## Computed work function, mean nearest-neighbour distance and band gap of films that contain rubidium

Each row is one of 8 films that contain rubidium, and the columns give the work function, mean nearest-neighbour distance and band gap. The numbers are calculated, using PBEsol as implemented in Quantum ESPRESSO 7.5.

```json
[
  {"crystal": "RbFe2As2(101)", "crystal structure": "I4/mmm", "film": "3.6 Å", "work function (eV)": 4.21, "mean nearest-neighbour distance (Å)": 2.5364, "band gap (eV)": 0.000},
  {"crystal": "Rb2Pd3Se4(010)", "crystal structure": "Fddd", "film": "5.5 Å", "work function (eV)": 3.59, "mean nearest-neighbour distance (Å)": 2.6124, "band gap (eV)": 0.000},
  {"crystal": "RbMnTe2(100)", "crystal structure": "I-4m2", "film": "6.5 Å", "work function (eV)": 3.84, "mean nearest-neighbour distance (Å)": 2.8126, "band gap (eV)": 0.000},
  {"crystal": "Rb2SbBr6(111)", "crystal structure": "Fm-3m", "film": "18.4 Å", "work function (eV)": 5.42, "mean nearest-neighbour distance (Å)": 2.8981, "band gap (eV)": 0.000},
  {"crystal": "RbLi2Sn9(0001)", "crystal structure": "–", "film": "8 Å, Li at the surface", "work function (eV)": 3.36, "mean nearest-neighbour distance (Å)": 2.9398, "band gap (eV)": 0.000},
  {"crystal": "RbSn3(0001)", "crystal structure": "–", "film": "8 Å, Rb at the surface", "work function (eV)": 2.26, "mean nearest-neighbour distance (Å)": 3.1252, "band gap (eV)": 0.000},
  {"crystal": "RbBa2Sn9(0001)", "crystal structure": "–", "film": "8 Å, Ba at the surface", "work function (eV)": 3.32, "mean nearest-neighbour distance (Å)": 3.1517, "band gap (eV)": 0.000},
  {"crystal": "Rb5Sr2Bi3(100)", "crystal structure": "I4/mmm", "film": "8.8 Å", "work function (eV)": 2.32, "mean nearest-neighbour distance (Å)": 3.5572, "band gap (eV)": 0.000}
]
```

Roughly speaking, the crystals with the larger mean nearest-neighbour distance are the ones with the smaller work function, though there are exceptions. Not every pair fits. For Rb2SbBr6(111) the mean nearest-neighbour distance is 2.8981 Å and for Rb2Pd3Se4(010) it is 2.6124 Å, so Rb2SbBr6(111) is ahead there. Its work function, however, is larger: 5.42 eV for Rb2SbBr6(111), 3.59 eV for Rb2Pd3Se4(010).